Net spin moment per atom and electron affinity computed for films that contain sodium

I calculated the net spin moment per atom and electron affinity of 6 films that contain sodium with PBE, using VASP, and the values are collected in the table below.

```
crystal,crystal structure,film,net moment per atom (μB),electron affinity (eV)
NaGdO2(001),I4_1/amd,10.6 Å,1.75,1.445
Na2MnCl4(010),Pbam,6.0 Å,0.71,3.364
NaNdS2(11-20),R-3m,4.1 Å,0.75,3.921
Na2FeCoF6(110),C2/m,8.9 Å,0.70,4.378
NaCr2AgSe4(11-20),–,"8 Å, Ag at the surface",0.75,4.821
NaMnF4(001),P2_1/c,8.4 Å,0.67,5.145
```

The electron affinity ranges from 1.445 eV for NaGdO2(001) up to 5.145 eV for NaMnF4(001). Where the net spin moment per atom is larger, the electron affinity is mostly smaller. Compare NaCr2AgSe4(11-20) with Na2MnCl4(010). The net spin moment per atom of NaCr2AgSe4(11-20) is 0.75 μB, that of Na2MnCl4(010) 0.71 μB, but the electron affinity of NaCr2AgSe4(11-20), 4.821 eV, is larger than that of Na2MnCl4(010), 3.364 eV.